Listed below are mean nearest-neighbour distance, density and band gap of 7 crystals of space group Fm-3m. All values were calculated with r2SCAN+SOC using VASP.

<table>
<tr><th>crystal</th><th>mean nearest-neighbour distance (Å)</th><th>density (g/cm³)</th><th>band gap (eV)</th></tr>
<tr><td>KSbF6</td><td>1.983</td><td>2.498</td><td>6.45</td></tr>
<tr><td>Li3Pt</td><td>2.612</td><td>6.535</td><td>0.00</td></tr>
<tr><td>Sr2OsH6</td><td>1.944</td><td>5.573</td><td>2.50</td></tr>
<tr><td>Li3Cd</td><td>2.876</td><td>3.020</td><td>0.00</td></tr>
<tr><td>NaSbF6</td><td>1.935</td><td>3.045</td><td>6.11</td></tr>
<tr><td>Li3Au</td><td>2.701</td><td>5.961</td><td>0.00</td></tr>
<tr><td>Ca2OsH6</td><td>1.904</td><td>4.875</td><td>2.90</td></tr>
</table>

Mean nearest-neighbour distance and band gap tend to move in opposite directions in this table. An exception is KSbF6. Its mean nearest-neighbour distance, 1.983 Å, is larger than that of Ca2OsH6, 1.904 Å, but its band gap, 6.45 eV, is larger than the 2.90 eV of Ca2OsH6. Of all entries, Li3Cd has the largest mean nearest-neighbour distance (2.876 Å) and Ca2OsH6 the smallest (1.904 Å). Sr2OsH6 and NaSbF6 have nearly the same mean nearest-neighbour distance, 1.944 Å and 1.935 Å, but clearly different band gaps, 2.50 eV and 6.11 eV.